Crystals that contain tellurium: density, transverse speed of sound, mean nearest-neighbour distance and formation energy

The data set covers 16 crystals that contain tellurium. Their density, transverse speed of sound, mean nearest-neighbour distance and formation energy are computed values, from MACE-MPA-0 calculations run in MACE 0.3.16.

| crystal | structure | density (g/cm³) | transverse speed of sound (km/s) | mean nearest-neighbour distance (Å) | formation energy (eV/atom) |
|---|---|---|---|---|---|
| MnCrTe2 | R3m | 4.718 | 1.447 | 2.7395 | -0.035 |
| Bi4TeSeO4 | C2/m | 9.272 | 1.697 | 2.5358 | -1.064 |
| PbTe | rock salt | 7.859 | 1.610 | 3.2826 | -0.432 |
| Zn2CdHg3Te6 | Cm | 6.481 | 1.517 | 2.7681 | -0.331 |
| MgZnHg2Te4 | Pmm2 | 6.007 | 1.563 | 2.7995 | -0.427 |
| Zn4Cd2Te2SeS3 | Cm | 4.918 | 1.935 | 2.4835 | -0.580 |
| Cd3Hg2Te5 | R3m | 6.194 | 1.437 | 2.8766 | -0.371 |
| Mg6TeSe5 | P31m | 3.279 | 2.269 | 2.6150 | -1.200 |
| Sn2Pb2Te3Se | Pmmm | 7.034 | 1.707 | 3.1690 | -0.393 |
| LiPTeO6 | Imma | 4.042 | 4.812 | 1.8153 | -1.589 |
| Cd2Hg3Te3Se2 | Cm | 6.618 | 1.429 | 2.7620 | -0.338 |
| BeTeO4 | I-4 | 3.751 | 2.289 | 1.6683 | -1.551 |
| Al3GaGeSb2Te | Cm | 4.315 | 2.349 | 2.5612 | -0.156 |
| Mg3CdTe3Se | Pmm2 | 4.056 | 1.771 | 2.7210 | -0.856 |
| MgZnCd2TeSe3 | P1 | 4.826 | 1.835 | 2.5873 | -0.741 |
| Ag2PbTe3 | Cc | 6.323 | 0.817 | 2.7990 | -0.101 |

- The values of transverse speed of sound span from 0.817 km/s (Ag2PbTe3) up to 4.812 km/s (LiPTeO6).
- There is a broad tendency for a higher transverse speed of sound to go with a smaller mean nearest-neighbour distance.
- One counter-example is PbTe, whose transverse speed of sound of 1.610 km/s is higher than the 1.429 km/s of Cd2Hg3Te3Se2. Even so, its mean nearest-neighbour distance is larger, at 3.2826 Å compared with 2.7620 Å.
- Taking only the 3 crystals that contain oxygen, the mean transverse speed of sound comes to 2.933 km/s. The other crystals give a mean of 1.668 km/s.
- Although their transverse speed of sound is almost identical, 2.269 km/s for Mg6TeSe5 and 2.289 km/s for BeTeO4, the two differ markedly in mean nearest-neighbour distance: 2.6150 Å against 1.6683 Å.